### A table of crystals of four elements with their mean nearest-neighbour distance, Poisson's ratio and longitudinal speed of sound

Here are 9 crystals of four elements together with their mean nearest-neighbour distance, Poisson's ratio and longitudinal speed of sound. These values are calculated, not measured: the method is r2SCAN, and the program is the unnamed code.

| crystal | structure | mean nearest-neighbour distance (Å) | Poisson's ratio | longitudinal speed of sound (km/s) |
|---|---|---|---|---|
| Al4NiIr2Ru | Pmmm | 2.55 | 0.2578 | 6.2 |
| Sc2InCuO4 | P-6m2 | 2.02 | 0.3147 | 6.5 |
| Al3Ga2InN6 | P31m | 1.92 | 0.2645 | 8.2 |
| CsRbPb2Cl6 | Pmn2_1 | 2.95 | 0.2968 | 2.6 |
| Ca2Mg4Te5S | C2/m | 2.91 | 0.2541 | 4.4 |
| Ga3InSbP3 | R3m | 2.45 | 0.2498 | 5.2 |
| Au2HgSiTe4 | I-42m | 2.64 | 0.3631 | 3.1 |
| Ti6Co2NiW3 | Cmmm | 2.63 | 0.3516 | 5.3 |
| AlGaIn4N6 | P3m1 | 2.04 | 0.3131 | 6.2 |

Now compare mean nearest-neighbour distance with longitudinal speed of sound. On the whole, the crystals with a larger mean nearest-neighbour distance are the ones whose longitudinal speed of sound is lower. An exception appears with Al4NiIr2Ru and Ga3InSbP3. Although Al4NiIr2Ru has the larger mean nearest-neighbour distance (2.55 Å against 2.45 Å), its longitudinal speed of sound of 6.2 km/s is higher than the 5.2 km/s of Ga3InSbP3. Of all the crystals listed, CsRbPb2Cl6 has the largest mean nearest-neighbour distance, 2.95 Å, while Al3Ga2InN6 has the smallest, 1.92 Å.